### Table of minimum direct gap, ionisation energy and electron affinity for films that contain magnesium

The table lists the minimum direct gap, ionisation energy and electron affinity of 9 films that contain magnesium, calculated with HSE06@PBE in GPAW. Prior to the calculations, each structure was relaxed using PBE.

```
crystal           crystal structure                     film  minimum direct gap (eV)  ionisation energy (eV)  electron affinity (eV)
KMgAs(100)                   P4/nmm                    4.6 Å                    1.610                   3.131                    1.53
KMgSb(100)                   P4/nmm                    4.8 Å                    1.611                   3.462                    1.85
CaMg2Sb2(0001)                P-3m1                   22.7 Å                    2.257                   4.237                    2.47
CaMgGe(110)            half-Heusler                    4.8 Å                    1.014                   3.458                    2.52
MgF2(100)                         –    9 Å, F at the surface                    8.712                  11.354                    2.76
MgCdSeS(11-20)                 P3m1                    6.3 Å                    3.094                   6.591                    3.50
Mg3Si3Se2O7(001)                  –   7 Å, Se at the surface                    2.053                   5.517                    3.51
Mg2TeSe(001)                      –  12 Å, Se at the surface                    1.776                   5.266                    3.53
Mg2PBr(11-20)                   R3m                   12.7 Å                    1.755                   5.602                    3.87
```

A larger minimum direct gap generally goes with a higher ionisation energy. Compare CaMg2Sb2(0001) and Mg2PBr(11-20). The minimum direct gap is larger for CaMg2Sb2(0001) (2.257 eV) than for Mg2PBr(11-20) (1.755 eV), while the ionisation energy is lower for CaMg2Sb2(0001) (4.237 eV) than for Mg2PBr(11-20) (5.602 eV). No crystal in the table exceeds the minimum direct gap of MgF2(100), which is 8.712 eV. None falls below that of CaMgGe(110), which is 1.014 eV.